This table holds calculated density of states near the Fermi level and work function for 15 films with (010) faces. The calculations were done in CP2K 2026.2 at the PBE level. We took the crystal structures from an earlier relaxation with PBEsol.

| crystal | crystal structure | film | DOS within 0.2 eV of the Fermi level (states/eV per atom) | work function (eV) |
|---|---|---|---|---|
| Zr3Hf2N5(010) | Immm | 4.5 Å | 0.48 | 2.554 |
| Zr2Ti2NbN5(010) | Immm | 6.6 Å | 0.36 | 2.568 |
| TiNb2CN2(010) | Imm2 | 4.3 Å | 0.55 | 3.056 |
| NaHfGa8(010) | C2/m | 4.5 Å | 0.44 | 3.845 |
| TaNb2N3(010) | Cm | 5.9 Å | 0.61 | 4.193 |
| Pd3P(010) | Pnma | 11.1 Å | 0.35 | 4.312 |
| Ni2SiGe(010) | Pmn2_1 | 10.5 Å | 0.43 | 4.380 |
| Hf2Al3Cu(010) | Cm | 6.4 Å | 0.69 | 4.463 |
| Co2AsP(010) | Pmn2_1 | 15.6 Å | 0.64 | 4.573 |
| WMo2(010) | Fmmm | 8.9 Å | 0.91 | 4.680 |
| Ta3CN2(010) | Ama2 | 4.5 Å | 0.84 | 4.692 |
| NbWO4(010) | Cmmm | 10.6 Å | 0.47 | 4.746 |
| WP2(010) | Cmc2_1 | 11.1 Å | 0.37 | 4.934 |
| NiPt5Si3(010) | Amm2 | 16.9 Å | 0.24 | 5.193 |
| PtIr(010) | Pmmn | 7.7 Å | 1.35 | 5.595 |

The density of states near the Fermi level ranges from 0.24 states/eV per atom for NiPt5Si3(010) to 1.35 states/eV per atom for PtIr(010). In this table, the work function and the density of states near the Fermi level show no clear relation.